Volume per atom and density of elemental crystals

For this report, 18 elemental crystals were studied. Their volume per atom and density, as calculated with BLYP in VASP, are shown in the table.

| crystal | structure | volume per atom (Å³) | density (g/cm³) |
|---|---|---|---|
| Sc | hcp | 25.0 | 3.0 |
| La | hcp | 40.6 | 5.7 |
| Na | C2/c | 37.5 | 1.0 |
| Ru | hcp | 14.4 | 11.6 |
| Sr | Pm-3n | 57.1 | 2.5 |
| Mn | hcp | 11.2 | 8.1 |
| Se | hcp | 24.8 | 5.3 |
| Ag | P6_3/mmc | 19.3 | 9.3 |
| Ca | P6/mmm | 43.2 | 1.5 |
| Rh | hcp | 14.9 | 11.4 |
| Zn | P6/mmm | 17.7 | 6.1 |
| Ir | P6_3/mmc | 15.4 | 20.7 |
| Rh | Pm-3n | 15.4 | 11.1 |
| K | Cmcm | 77.1 | 0.8 |
| Cs | Pm-3n | 126.5 | 1.7 |
| Co | bcc | 11.1 | 8.9 |
| Mn | P6_3/mmc | 11.1 | 8.2 |
| C | diamond | 5.8 | 3.4 |

Crystals with a larger volume per atom mostly have a lower density, although this is a tendency and not a strict rule. An exception is Ag: its volume per atom is larger than that of C (19.3 Å³ against 5.8 Å³), yet its density is higher (9.3 g/cm³ against 3.4 g/cm³). Ag is denser than C even though each atom occupies more space in Ag. This follows from the heavier atoms of Ag, with a mean mass of 108 u against 12 u, since density is mean atomic mass over volume per atom. The same kind of deviation appears for Ir and Co. The volume per atom of Ir is larger (15.4 Å³ against 11.1 Å³), while its density, 20.7 g/cm³, is higher than the value of 8.9 g/cm³ for Co. Although Ir has the larger volume per atom, it is the denser of the two because its atoms are heavier on average, 192 u compared with 59 u for Co. Density is the mean atomic mass divided by the volume per atom, so this difference in mass explains the result.